**Volume per atom, elastic constant C11 and density of states near the Fermi level of crystals of space group Pm-3m**

Each of the 10 crystals of space group Pm-3m in the table was calculated with PBEsol in Quantum ESPRESSO 7.5, and the columns give the volume per atom, elastic constant C11 and density of states near the Fermi level that came out.

| crystal | volume per atom (Å³) | C11 (GPa) | DOS within 0.2 eV of the Fermi level (states/eV per atom) |
|---|---|---|---|
| La3AlP | 33.44 | 139 | 0.652 |
| Ti3InGe | 20.23 | 261 | 1.000 |
| Hf3PbB | 19.09 | 264 | 0.545 |
| Si | 15.83 | 210 | 0.423 |
| Mg3GaN | 15.44 | 135 | 0.295 |
| YIn3N4 | 13.04 | 291 | 0.097 |
| Zr3HfCN3 | 11.91 | 583 | 0.281 |
| GaIn3N4 | 11.85 | 290 | 0.225 |
| HfNb3CN3 | 10.83 | 671 | 0.456 |
| HfTa3CN3 | 10.78 | 721 | 0.386 |

HfTa3CN3 has the highest elastic constant C11 in the table, at 721 GPa, and Mg3GaN has the lowest elastic constant C11, at 135 GPa. Crystals with a larger volume per atom tend to have a lower elastic constant C11, though this is not a strict rule. An example that breaks the trend is Ti3InGe, which has a larger volume per atom than Mg3GaN (20.23 Å³ and 15.44 Å³) but an elastic constant C11 that is higher (261 GPa and 135 GPa). Zr3HfCN3 and GaIn3N4 have almost the same volume per atom, 11.91 Å³ and 11.85 Å³, but their elastic constant C11 differs clearly, 583 GPa against 290 GPa. The 3 crystals that contain carbon have a mean elastic constant C11 of 658 GPa, the others one of 227 GPa. Whether a given crystal can be made is outside what these calculations reveal, and a few of those listed exist only on paper.